Results for crystals that contain gallium: Young's modulus and maximum zone-centre phonon frequency without LO shift

Calculated with PET-OMat-S+D3(BJ) in UPET, the Young's modulus and maximum zone-centre phonon frequency without LO shift of 15 crystals that contain gallium are collected in the table below.

<table>
<tr><th>crystal</th><th>structure</th><th>Young's modulus (GPa)</th><th>max. phonon at Γ, no LO shift (cm⁻¹)</th></tr>
<tr><td>Ga2CdSiAs4</td><td>I-42m</td><td>86.2</td><td>386.13</td></tr>
<tr><td>Ga2TeSe</td><td>P6_3mc</td><td>41.3</td><td>285.92</td></tr>
<tr><td>GaIn4Sb2P3</td><td>Cm</td><td>67.8</td><td>333.31</td></tr>
<tr><td>GaInSe2</td><td>P-6m2</td><td>41.1</td><td>285.69</td></tr>
<tr><td>Al3Ga2InP6</td><td>Pm</td><td>112.9</td><td>457.31</td></tr>
<tr><td>GaInSeS</td><td>Cm</td><td>40.8</td><td>301.31</td></tr>
<tr><td>Ga7InTe3Se5</td><td>P3m1</td><td>41.7</td><td>287.35</td></tr>
<tr><td>Ga3In2P5</td><td>R3m</td><td>98.0</td><td>381.05</td></tr>
<tr><td>Ga2CdGeAs4</td><td>I-42m</td><td>77.2</td><td>266.28</td></tr>
<tr><td>NbGaO4</td><td>I-4m2</td><td>114.7</td><td>662.59</td></tr>
<tr><td>AlGa4N5</td><td>Cm</td><td>277.5</td><td>719.30</td></tr>
<tr><td>GaIn5P6</td><td>Pm</td><td>83.3</td><td>347.72</td></tr>
<tr><td>Ga4TeSe2S</td><td>P2/m</td><td>42.6</td><td>306.25</td></tr>
<tr><td>ScGaInN3</td><td>P3m1</td><td>246.6</td><td>614.04</td></tr>
<tr><td>Sc2GaIn2N5</td><td>Cm</td><td>265.1</td><td>593.26</td></tr>
</table>

The table shows a tendency for a higher maximum zone-centre phonon frequency without LO shift to go along with a higher Young's modulus. Not every pair follows this. For GaInSeS, the maximum zone-centre phonon frequency without LO shift is higher than for Ga2CdGeAs4 (301.31 cm⁻¹ against 266.28 cm⁻¹), but the Young's modulus is lower (40.8 GPa against 77.2 GPa). The 3 crystals that contain nitrogen have a mean Young's modulus of 263.1 GPa, the others one of 70.6 GPa. Young's modulus ranges from 40.8 GPa for GaInSeS to 277.5 GPa for AlGa4N5.